This section reports the distance to the site's neighbours, change in volume per atom and substitution energy of 10 point defects in crystals that contain selenium. The values were calculated with VASP, using PBEsol.

| crystal | crystal structure | defect | mean distance to neighbours (Å) | change in volume (%) | substitution energy (eV) |
|---|---|---|---|---|---|
| Cr2CdSe4 | spinel | Ti-doped, cell of 28 atoms | 2.57 | 0.874 | -1.34 |
| GeSb2Te2Se2 | R-3m | Br-doped, cell of 28 atoms | 3.14 | 1.661 | -0.35 |
| SnPbSeS | R3m | Al-doped, cell of 28 atoms | 2.57 | -1.987 | -0.10 |
| Cd2TeSe | P3m1 | S-doped, cell of 36 atoms | 2.58 | -0.671 | 0.00 |
| Pt4TeSe4S3 | P3m1 | As-doped, cell of 36 atoms | 2.53 | -0.787 | 0.30 |
| ZnCdSe2 | P3m1 | Te-doped, cell of 32 atoms | 2.69 | 1.384 | 0.70 |
| Al2Se3 | R3 | P-doped, cell of 40 atoms | 2.40 | -0.948 | 0.85 |
| SbSeBr | Pnma | Te-doped, cell of 24 atoms | 2.99 | -0.167 | 1.86 |
| Mg6SeS5 | P3m1 | Sb-doped, cell of 48 atoms | 2.73 | 1.004 | 3.36 |
| Bi2Se | I4_1/amd | C-doped, cell of 24 atoms | 2.34 | -3.197 | 3.96 |

- Of the crystals listed, Br-doped GeSb2Te2Se2 has the largest distance to the site's neighbours, 3.14 Å, and C-doped Bi2Se has the smallest distance to the site's neighbours, 2.34 Å.
- The distances to the site's neighbours roughly follow the changes in volume per atom, with the larger distances to the site's neighbours found mostly among the crystals of larger change in volume per atom.
- A counterexample is Te-doped ZnCdSe2, whose change in volume per atom (1.384 %) is larger than that of Te-doped SbSeBr (-0.167 %) but whose distance to the site's neighbours (2.69 Å) is smaller than the value for Te-doped SbSeBr (2.99 Å).

The defect energies are for neutral defects, with atoms exchanged with the pure elements.